## Single layers: ionisation energy and in-plane Young's modulus

For 11 single layers, I ran r2SCAN calculations in VASP 6.6.1 and collected the ionisation energy and in-plane Young's modulus in the table below.

```
crystal,ionisation energy (eV),in-plane Young's modulus (N/m)
Si5C3,4.97,133.9
ZrTeSe,5.06,61.3
PdTe2,5.34,38.5
MgSnO2,5.43,51.4
PtS2,6.64,89.4
Mg2BrCl3,6.99,32.7
CdPb2Br6,7.21,18.0
CdBr2,7.64,26.1
FeCl3,7.88,28.3
ZnCl2,8.19,38.4
InCl3,8.56,20.5
```

The in-plane Young's modulus and the ionisation energy tend to move in opposite directions in this table. An exception to this is ZnCl2 compared with CdPb2Br6. Its in-plane Young's modulus is higher (38.4 N/m against 18.0 N/m), and still its ionisation energy (8.19 eV) is higher than that of CdPb2Br6 (7.21 eV).